**Effective electron mass, bulk modulus and lattice parameter c calculated for crystals of space group R3 that contain oxygen**

This table records the calculated effective electron mass, bulk modulus and lattice parameter c for 13 crystals of space group R3 that contain oxygen. All calculations were done with r2SCAN in the unnamed code.

<table>
<tr><th>crystal</th><th>electron mass (mₑ)</th><th>bulk modulus (GPa)</th><th>c (Å)</th></tr>
<tr><td>ScAl3O6</td><td>2.664</td><td>228.48</td><td>13.222</td></tr>
<tr><td>ScAl2GaO6</td><td>0.497</td><td>224.06</td><td>13.498</td></tr>
<tr><td>AlGa2InO6</td><td>0.272</td><td>217.51</td><td>13.627</td></tr>
<tr><td>ScGa3O6</td><td>0.336</td><td>216.20</td><td>13.657</td></tr>
<tr><td>MgZnSi2O6</td><td>0.402</td><td>210.99</td><td>13.680</td></tr>
<tr><td>ScAlGaInO6</td><td>0.370</td><td>208.26</td><td>13.748</td></tr>
<tr><td>LuAlGa2O6</td><td>0.329</td><td>199.72</td><td>13.580</td></tr>
<tr><td>Sc2AlInO6</td><td>0.512</td><td>197.02</td><td>14.001</td></tr>
<tr><td>ScAl2InO6</td><td>0.442</td><td>193.19</td><td>13.260</td></tr>
<tr><td>MgZnGe2O6</td><td>0.302</td><td>189.32</td><td>13.819</td></tr>
<tr><td>Sc3InO6</td><td>0.613</td><td>186.29</td><td>14.354</td></tr>
<tr><td>MgHf2ZnO6</td><td>0.439</td><td>166.49</td><td>14.094</td></tr>
<tr><td>Gd3GaO6</td><td>0.442</td><td>145.13</td><td>14.544</td></tr>
</table>

On the whole, the bulk modulus was lower where the lattice parameter c was larger, although the tendency was not strict. Against this tendency, ScGa3O6 had a larger lattice parameter c than ScAl2InO6 (13.657 Å against 13.260 Å) but a bulk modulus that was higher (216.20 GPa against 193.19 GPa). Among the crystals in the table, 7 contain aluminium. Their mean bulk modulus came to 209.75 GPa, while the remaining crystals averaged 185.74 GPa. In this set, the bulk modulus was highest for ScAl3O6, with 228.48 GPa, and lowest for Gd3GaO6, with 145.13 GPa. Whether all of these crystals can be made was not settled by these calculations. Some of them exist only on paper.